The table gives surface energy and mean nearest-neighbour distance for 10 films with (11-20) faces that contain ruthenium, calculated with MACE-MPA-0 in MACE.

```
crystal         crystal structure   film  surface energy (J/m²)  mean nearest-neighbour distance (Å)
IrRu(11-20)               WC type  6.8 Å                   3.12                                 2.63
RhRu(11-20)                  R-3m  6.7 Å                   2.65                                 2.62
NiRu2(11-20)                P-3m1  5.3 Å                   2.51                                 2.48
NiRu(11-20)                  R-3m  7.9 Å                   2.50                                 2.52
CoNiRu(11-20)                P3m1  3.9 Å                   2.40                                 2.40
TaRu(11-20)                  R-3m  8.7 Å                   2.28                                 2.63
ZrRuN2(11-20)                R-3m  6.6 Å                   1.46                                 2.07
NiRuSi4(11-20)               R-3m  5.8 Å                   1.24                                 2.34
PdRuSi4(11-20)               R-3m  6.1 Å                   1.12                                 2.43
BaRu2O6(11-20)              P-31m  7.9 Å                   0.57                                 1.96
```

Crystals with a larger mean nearest-neighbour distance mostly have a higher surface energy as well. The tendency fails for TaRu(11-20) and NiRu2(11-20): mean nearest-neighbour distance 2.63 Å against 2.48 Å, surface energy 2.28 J/m² against 2.51 J/m². The crystal with the larger mean nearest-neighbour distance, TaRu(11-20), has the lower surface energy.